This table covers 13 films with (001) faces that contain oxygen. Their mean nearest-neighbour distance, surface energy and band gap were calculated with PBE using VASP 6.6.1.

| crystal | crystal structure | film | mean nearest-neighbour distance (Å) | surface energy (J/m²) | band gap (eV) |
|---|---|---|---|---|---|
| CdO(001) | rock salt | 11.9 Å | 2.385 | 0.55 | 0.0 |
| CaO(001) | rock salt | 9.7 Å | 2.368 | 0.64 | 2.9 |
| LaInO3(001) | Pnma | 11.5 Å | 2.213 | 1.01 | 2.1 |
| LaScO3(001) | Pnma | 11.4 Å | 2.137 | 1.05 | 3.6 |
| Y2ZrCdO6(001) | P2_1/c | 11.5 Å | 2.119 | 1.12 | 2.0 |
| ZrO2(001) | P2_1/c | 5.3 Å | 1.997 | 1.04 | 3.9 |
| MgHf2O5(001) | Cmcm | 10.5 Å | 1.967 | 1.61 | 3.6 |
| HfWO4(001) | P2_1 | 5.2 Å | 1.966 | 1.98 | 0.0 |
| ScAlO3(001) | C2/m | 19.2 Å | 1.932 | 0.91 | 3.8 |
| ScNbO4(001) | I4_1/a | 10.6 Å | 1.922 | 0.56 | 3.3 |
| MgO(001) | Pm-3n | 6.6 Å | 1.920 | 2.19 | 0.4 |
| GeSnO4(001) | I4_1/a | 10.9 Å | 1.876 | 0.43 | 1.1 |
| VMnO4(001) | P2_1/c | 4.9 Å | 1.772 | 0.64 | 0.9 |

Between GeSnO4(001), at 0.43 J/m², and MgO(001), at 2.19 J/m², lie all other surface energies of the table. In this set, the surface energy does not follow the band gap in any recognizable way.